Computed distance to the site's neighbours and gap between filled and empty levels for hafnium-doped crystals

For 8 hafnium-doped crystals, the distance to the site's neighbours and gap between filled and empty levels were calculated with PBEsol in VASP 6.6.1 and are given in the table.

| crystal | crystal structure | defect | mean distance to neighbours (Å) | gap between filled and empty levels (eV) |
|---|---|---|---|---|
| YN | rock salt | Hf-doped, cell of 32 atoms | 2.291 | 0.00 |
| Y3Sc2InN6 | P3m1 | Hf-doped, cell of 36 atoms | 2.234 | 0.00 |
| LuNiSb | half-Heusler | Hf-doped, cell of 24 atoms | 2.579 | 0.00 |
| TaNbP2 | C2 | Hf-doped, cell of 36 atoms | 2.557 | 0.00 |
| ZrSiC2 | P3m1 | Hf-doped, cell of 32 atoms | 2.121 | 0.73 |
| Ge3N4 | I-43d | Hf-doped, cell of 28 atoms | 2.018 | 1.80 |
| Sr3Ti2O7 | I4/mmm | Hf-doped, cell of 24 atoms | 2.047 | 1.97 |
| Ba2Zr7O16 | R-3 | Hf-doped, cell of 25 atoms | 2.089 | 3.79 |

The gap between filled and empty levels tends to fall as the distance to the site's neighbours rises across the table. Hf-doped Ba2Zr7O16 and Hf-doped Ge3N4 are one exception to this tendency: Hf-doped Ba2Zr7O16 has the larger distance to the site's neighbours (2.089 Å against 2.018 Å), yet its gap between filled and empty levels is larger (3.79 eV against 1.80 eV).